Below are minimum direct gaps of 11 crystals that contain germanium, calculated with PW91 using SIESTA. Geometries come from an earlier relaxation with PBEsol. The mean atomic mass needs no calculation, just the formula.

| crystal | minimum direct gap (eV) | mean atomic mass (u) |
|---|---|---|
| Mg2ZrGeO6 (Pmm2) | 3.0 | 30.8 |
| MgGeO3 (C2/c) | 2.8 | 29.0 |
| Ge3N4 (Fd-3m) | 2.1 | 39.1 |
| SiGe2SnO8 (Imm2) | 1.6 | 35.0 |
| SiGe4SnN8 (R3m) | 1.5 | 39.2 |
| SiGe3Sn2N8 (Cm) | 1.1 | 42.5 |
| Si5Ge3 (Amm2) | 0.6 | 44.8 |
| TlAgGe2O6 (R-3) | 0.5 | 55.4 |
| SiGe (Imm2) | 0.5 | 50.4 |
| Si3GeSn2 (I-4m2) | 0.3 | 65.7 |
| Cu2GeS3 (Cc) | 0.3 | 49.3 |

Where the mean atomic mass is higher, the minimum direct gap is mostly smaller. An exception: TlAgGe2O6 has a higher mean atomic mass than Cu2GeS3 (55.4 u, 49.3 u), and still its minimum direct gap is larger (0.5 eV, 0.3 eV). The minimum direct gap averages 2.0 eV over the 4 crystals that contain oxygen and 0.9 eV over the rest.